**Films that contain nitrogen: band gap, electron affinity and ionisation energy**

For this exercise, 8 films that contain nitrogen were calculated with PBE+D3 in GPAW, and the table gives their band gap, electron affinity and ionisation energy. The atomic positions and cell shapes come from an earlier relaxation with PBEsol.

\begin{tabular}{lrrrrr}
\hline
crystal & crystal structure & film & band gap (eV) & electron affinity (eV) & ionisation energy (eV) \\
\hline
AlN(10-10) & wurtzite & 13.5 Å & 2.80 & 2.862 & 5.66 \\
Si2N2O(110) & Cmc2\_1 & 9.4 Å & 3.67 & 3.012 & 6.68 \\
GaAlN2(100) & Pmn2\_1 & 9.4 Å & 2.49 & 3.379 & 5.87 \\
Si3N4(0001) & P6\_3/m & 5.8 Å & 2.34 & 3.624 & 5.96 \\
AlGaPN(010) & Cm & 5.2 Å & 1.29 & 3.904 & 5.19 \\
MgGeN2(11-20) & P3m1 & 9.6 Å & 0.88 & 3.923 & 4.80 \\
ZnSiN2(11-20) & P3m1 & 9.1 Å & 1.12 & 3.995 & 5.11 \\
GaInN2(010) & Pmc2\_1 & 5.8 Å & 0.97 & 4.223 & 5.20 \\
\hline
\end{tabular}

The largest electron affinity in the table is that of GaInN2(010), at 4.223 eV. At the other end stands AlN(10-10), with 2.862 eV. Here the electron affinity and the band gap tend to move in opposite directions. Check Si2N2O(110) and AlN(10-10) for yourself. Si2N2O(110) has the larger electron affinity (3.012 eV, against 2.862 eV for AlN(10-10)), yet its band gap (3.67 eV) is larger than that of AlN(10-10) (2.80 eV).